# Crystals of space group Pmm2 compared by shear modulus, maximum zone-centre phonon frequency without LO shift and minimum optical phonon frequency

Using UPET at the PET-OMat-S level, the shear modulus, maximum zone-centre phonon frequency without LO shift and minimum optical phonon frequency were obtained for 9 crystals of space group Pmm2. They are listed below.

| crystal | shear modulus (GPa) | max. phonon at Γ, no LO shift (cm⁻¹) | min. optical phonon at Γ (cm⁻¹) |
|---|---|---|---|
| ZrVN2 | 162 | 572.30 | 222.2 |
| AlCoNiPt | 73 | 293.49 | 125.5 |
| Mn2FeNi4Pt | 75 | 280.12 | 115.2 |
| ZrTaAl4Co6 | 69 | 355.05 | 110.9 |
| PtIrWMo | 154 | 201.49 | 98.4 |
| Al8SbAs7 | 38 | 375.69 | 54.7 |
| Cd3HgSe2S2 | 16 | 259.36 | 28.3 |
| In4BiSb2P | 19 | 250.06 | 26.2 |
| GaIn3Bi3As | 17 | 181.05 | 21.3 |

ZrVN2 has the highest minimum optical phonon frequency in the table (222.2 cm⁻¹) and GaIn3Bi3As the lowest (21.3 cm⁻¹). On the whole, the shear modulus is higher where the minimum optical phonon frequency is higher. The tendency does not hold for AlCoNiPt and PtIrWMo. Although AlCoNiPt has the higher minimum optical phonon frequency of the two (125.5 cm⁻¹, 98.4 cm⁻¹), its shear modulus of 73 GPa is lower than the 154 GPa of PtIrWMo.